Calculated elastic constant C33, maximum atomic spin moment, elastic constant C12 and elastic constant C13 of crystals of two elements

Listed are 7 crystals of two elements with their elastic constant C33, maximum atomic spin moment, elastic constant C12 and elastic constant C13, as calculated with rVV10 in the unnamed plane-wave code.

| crystal | C33 (GPa) | max. spin moment of an atom (μB) | C12 (GPa) | C13 (GPa) |
|---|---|---|---|---|
| MnCl2 (CdI2 type) | 29 | 4.373 | 24 | 12.5 |
| MnCl2 (R-3m) | 30 | 4.340 | 23 | 12.5 |
| VCl2 (CdI2 type) | 31 | 2.457 | 24 | 14.7 |
| CoCl2 (CdI2 type) | 32 | 2.505 | 32 | 13.2 |
| CoCl2 (R-3m) | 34 | 2.505 | 31 | 12.6 |
| NiCl2 (R-3m) | 35 | 1.480 | 29 | 12.4 |
| TiCu (NiAs type) | 154 | 0.432 | 120 | 87.5 |

In most cases the maximum atomic spin moment is smaller where the elastic constant C33 is higher. The tendency does not hold for CoCl2 (R-3m) and VCl2: the elastic constant C33 of CoCl2 (R-3m) is higher (34 GPa against 31 GPa), while its maximum atomic spin moment is larger (2.505 μB against 2.457 μB). TiCu has the smallest maximum atomic spin moment (0.432 μB), and MnCl2 (CdI2 type) the largest (4.373 μB).